Calculations with PET-OMat-S in UPET 0.3.1 gave the change in volume per atom and distance to the site's neighbours shown below for 6 point defects in crystals that contain aluminium.

```
crystal     crystal structure                                                              defect  change in volume (%)  mean distance to neighbours (Å)
Al3InN4                  P3m1                                                             4.17% C                   0.5                            2.054
AlN                 rock salt                                                             6.25% C                   2.4                            2.038
AlAs                    I-4m2  P-doped, +1.5% biaxial strain in the (001) plane, cell of 54 atoms                  −0.3                            2.429
Sc2Al2InN5                R3m                                                               20% O                   0.7                            2.245
GaAlN2                   R-3m                                                              25% Ge                   2.1                            2.140
Al3Co2                   C2/m                                                            8.33% Fe                   0.0                            2.600
```

The change in volume per atom and the distance to the site's neighbours tend to move in opposite directions. Where the change in volume per atom is larger, the distance to the site's neighbours is mostly smaller. One exception is Sc2Al2InN5 with 20% O against Al3InN4 with 4.17% C: Sc2Al2InN5 with 20% O has the larger change in volume per atom (0.7 % against 0.5 %), yet its distance to the site's neighbours is larger (2.245 Å against 2.054 Å). The change in volume per atom is largest for AlN with 6.25% C, at 2.4 %, and smallest for P-doped AlAs, at −0.3 %.